**Table of band gaps for crystals of space group P-4m2**

Calculated with vdW-DF-C09 in SIESTA 5.4.2: band gaps for 15 crystals of space group P-4m2. The mean atomic mass column comes from the formula, not from the calculations.

```
crystal      mean atomic mass (u)  band gap (eV)
Ni3Pt3Pb2                     147           0.00
In3AuSb2Te2                   130           0.00
In3AgSb2Te2                   119           0.00
Ni3Pt3As2                     114           0.00
In2SbN                         91           0.00
GaInAs2                        84           0.00
CsKZnSe2                       79           0.69
CsKMgSe2                       71           1.51
ZrHfS4                         66           0.66
Zn2SeS                         60           1.75
HfSiC2                         58           0.00
ZrHfO4                         56           4.15
InAlN2                         42           1.18
Al2AsP                         40           1.21
AlBP2                          25           0.67
```

Band gap averages 1.60 eV over the 3 crystals that contain hafnium and 0.58 eV over the remaining ones. A larger band gap generally goes with a lower mean atomic mass here, though not in every case. Compare Zn2SeS and AlBP2. Zn2SeS has a larger band gap (1.75 eV vs 0.67 eV), but its mean atomic mass is higher: 60 u vs 25 u.

Some of these crystals exist only on paper, and calculations of this kind do not show which ones can be made.